We calculated the minimum direct gap, mean nearest-neighbour distance and density of 9 crystals that contain chlorine with LDA. The calculations were run in VASP, and the results are collected in the table below. Unlike the other columns, the mean atomic mass was not calculated but simply taken from the formula.

| crystal | structure | minimum direct gap (eV) | mean atomic mass (u) | mean nearest-neighbour distance (Å) | density (g/cm³) |
|---|---|---|---|---|---|
| Li6MgCl8 | Fm-3m | 6.086 | 23.30 | 2.472 | 2.35 |
| BeCl2 | fluorite | 1.779 | 26.64 | 2.542 | 2.62 |
| TiCl2O | P4/mmm | 1.185 | 33.69 | 2.097 | 2.73 |
| K2TiCl6 | Fm-3m | 1.897 | 37.64 | 2.540 | 2.69 |
| SnClF | P6_3/mmc | 2.280 | 57.72 | 2.404 | 3.21 |
| RbLiPb2Cl6 | P4/mmm | 1.538 | 71.95 | 2.976 | 3.58 |
| RbNaPb2Cl6 | P4/mmm | 1.532 | 73.56 | 2.980 | 3.65 |
| RbKPb2Cl6 | P4/mmm | 1.514 | 75.17 | 2.982 | 3.73 |
| AgBiAsCl | R3m | 0.885 | 106.81 | 2.713 | 7.61 |

As a rule, crystals with a larger mean nearest-neighbour distance also have a higher mean atomic mass, though the tendency is not strict. Compare BeCl2 with SnClF: the mean nearest-neighbour distance of BeCl2 is larger (2.542 Å against 2.404 Å), while its mean atomic mass is lower (26.64 u against 57.72 u). This runs against the tendency. Comparing Li6MgCl8 with TiCl2O gives one more exception: Li6MgCl8 has a larger mean nearest-neighbour distance, 2.472 Å against 2.097 Å, yet a lower mean atomic mass, 23.30 u against 33.69 u. Among these crystals the mean nearest-neighbour distance is largest for RbKPb2Cl6 and smallest for TiCl2O, with values of 2.982 Å and 2.097 Å.